For 9 crystals of space group R3m that contain tellurium, the table gives the elastic constant C33, Poisson's ratio and mean nearest-neighbour distance as calculated with MACE-MPA-0+D3(BJ) in MACE 0.3.16. Only the mean atomic mass comes from the formula. It is not an outcome of the calculations.

| crystal | C33 (GPa) | mean atomic mass (u) | Poisson's ratio | mean nearest-neighbour distance (Å) |
|---|---|---|---|---|
| ZnHgTeSe | 86 | 118.1 | 0.36 | 2.614 |
| NbAu3Te3Se | 47 | 143.2 | 0.30 | 2.595 |
| Sb2Te2Se | 46 | 115.5 | 0.29 | 2.951 |
| Bi2Sb2Te5Se | 45 | 137.8 | 0.29 | 3.041 |
| Sb4Te3S3 | 41 | 96.6 | 0.28 | 2.878 |
| ScSb3Te4Se2 | 44 | 107.9 | 0.27 | 2.896 |
| Al2TeSe | 35 | 65.1 | 0.27 | 2.536 |
| Ga2TeSe | 46 | 86.5 | 0.26 | 2.499 |
| GaInTe2 | 38 | 109.9 | 0.24 | 2.673 |

As a tendency, the mean atomic mass is higher in those crystals whose Poisson's ratio is higher. The tendency does not hold for Al2TeSe and GaInTe2. Although Al2TeSe has a higher Poisson's ratio (0.27, compared with 0.24), its mean atomic mass is lower: 65.1 u against 109.9 u.